Table of maximum shift of a host atom and outward shift of the neighbours for point defects in crystals that contain titanium

None of the values in this table are measured. The maximum shift of a host atom and outward shift of the neighbours of these 8 point defects in crystals that contain titanium come from PBE calculations carried out in Quantum ESPRESSO.

\begin{tabular}{lrrrr}
\hline
crystal & crystal structure & defect & max. shift of a host atom (Å) & mean outward shift of neighbours (Å) \\
\hline
Ti2P & P-62m & Ti vacancy (11-fold site), cell of 26 atoms & 0.193 & 0.0 \\
TiSi3O8 & C2/m & O vacancy (site 3 of 3), cell of 35 atoms & 0.181 & 0.1 \\
TiTa2Si4Ge2 & C2 & Ta vacancy, cell of 26 atoms & 0.161 & -0.1 \\
Mg2TiGeO6 & R3 & Ge-on-Mg antisite (site 1 of 2), cell of 40 atoms & 0.153 & 0.1 \\
Ti2N & P4\_2/mnm & Ti vacancy, cell of 23 atoms & 0.110 & 0.0 \\
Ti2CN & R-3m & N vacancy, cell of 27 atoms & 0.087 & 0.1 \\
HfTiN2 & P4/mmm & Ti-on-Hf antisite, cell of 32 atoms & 0.053 & 0.0 \\
HfTiW4 & F-43m & Ti vacancy, cell of 23 atoms & 0.009 & 0.0 \\
\hline
\end{tabular}

The maximum shift of a host atom runs from 0.009 Å for the Ti vacancy in HfTiW4 up to 0.193 Å for the Ti vacancy in Ti2P. In this table there is no clear relation between maximum shift of a host atom and outward shift of the neighbours. The 3 crystals that contain nitrogen have a mean maximum shift of a host atom of 0.083 Å. For the others the mean is 0.139 Å.